Comparing minimum direct gap and electron affinity across films that contain cadmium

The minimum direct gap and electron affinity shown below were not measured but calculated, with PBEsol in the unnamed code, for 8 films that contain cadmium.

```json
[
  {"crystal": "CdF2(110)", "crystal structure": "fluorite", "film": "21.0 Å", "minimum direct gap (eV)": 3.00, "electron affinity (eV)": 4.6},
  {"crystal": "MgCdHg3S5(100)", "crystal structure": "Imm2", "film": "6.2 Å", "minimum direct gap (eV)": 0.91, "electron affinity (eV)": 4.5},
  {"crystal": "CdTe(10-10)", "crystal structure": "P3_121", "film": "9.1 Å", "minimum direct gap (eV)": 0.63, "electron affinity (eV)": 4.4},
  {"crystal": "CdHgS2(100)", "crystal structure": "Pna2_1", "film": "3.6 Å", "minimum direct gap (eV)": 1.40, "electron affinity (eV)": 4.1},
  {"crystal": "CdSn4Se5(100)", "crystal structure": "I4/m", "film": "9.3 Å", "minimum direct gap (eV)": 0.74, "electron affinity (eV)": 3.9},
  {"crystal": "CdS(10-10)", "crystal structure": "wurtzite", "film": "3.6 Å", "minimum direct gap (eV)": 1.98, "electron affinity (eV)": 3.8},
  {"crystal": "CdBiBrO2(010)", "crystal structure": "P2_1/m", "film": "8.4 Å", "minimum direct gap (eV)": 2.87, "electron affinity (eV)": 3.5},
  {"crystal": "RbCd4As3(11-20)", "crystal structure": "R-3m", "film": "4.5 Å", "minimum direct gap (eV)": 1.04, "electron affinity (eV)": 3.0}
]
```

If we sort the table by minimum direct gap, CdF2(110) comes out on top with 3.00 eV, and CdTe(10-10) sits at the bottom with 0.63 eV. Knowing the electron affinity of a crystal in this table does not tell us much about its minimum direct gap, since the two show no clear relation here.